For 7 films with (001) faces, the minimum direct gap and ionisation energy were obtained from PW91 calculations in GPAW and are collected in the following table. Prior to these calculations, all structures were relaxed at the PBE level.

\begin{tabular}{lrrrr}
\hline
crystal & crystal structure & film & minimum direct gap (eV) & ionisation energy (eV) \\
\hline
SnO2(001) & Pbcn & 10.6 Å & 0.50 & 7.37 \\
MgO(001) & rock salt & 12.8 Å & 3.61 & 5.28 \\
WSBr(001) & F-43m & 15.1 Å & 0.62 & 4.67 \\
NaLuO2(001) & I4\_1/amd & 7.5 Å & 2.72 & 4.31 \\
HfO2(001) & rutile & 8.1 Å & 3.20 & 5.27 \\
NbInO4(001) & P2/c & 7.8 Å & 2.37 & 6.62 \\
Sc2AlN3(001) & I4/mmm & 6.5 Å & 0.81 & 3.06 \\
\hline
\end{tabular}

The largest minimum direct gap in the table is found for MgO(001) (3.61 eV), and the smallest for SnO2(001) (0.50 eV). The minimum direct gap does not vary in any systematic way with the ionisation energy for these crystals.